## Computed longitudinal speed of sound, bulk modulus and mean nearest-neighbour distance of selected crystals of space group P2/m

The table below lists the longitudinal speed of sound, bulk modulus and mean nearest-neighbour distance of 13 crystals of space group P2/m, as calculated with MACE-MPA-0 in MACE.

```
crystal      longitudinal speed of sound (km/s)  bulk modulus (GPa)  mean nearest-neighbour distance (Å)
Pb4TeSeS2                                   3.1                  43                               3.0587
Sn4Te2SeS                                   3.4                  43                               3.0338
Nb5W                                        4.8                 200                               2.8046
Ti3Nb2Ru5                                   5.8                 215                               2.6577
TaNbAs4                                     5.3                 143                               2.6172
MnFeCoNi                                    5.6                 147                               2.5047
Ni7Pd                                       5.9                 208                               2.4879
Co3Ni                                       6.2                 210                               2.4648
Zr4Hf4SiCN6                                 6.2                 225                               2.2883
CaIn2C2                                     4.4                  66                               2.2862
YSc2AlN4                                    8.8                 193                               2.2338
ZrHf2TiN4                                   6.7                 264                               2.2319
GaInAg2O4                                   4.9                 113                               2.0769
```

The longitudinal speed of sound and the bulk modulus tend to increase together: where the longitudinal speed of sound is higher, the bulk modulus is mostly higher too. One departure from this pattern concerns YSc2AlN4 and Ti3Nb2Ru5. The longitudinal speed of sound of YSc2AlN4 is higher (8.8 km/s against 5.8 km/s), while its bulk modulus is lower (193 GPa against 215 GPa). The 3 crystals that contain nitrogen have a mean bulk modulus of 227 GPa, against 139 GPa for the remaining entries.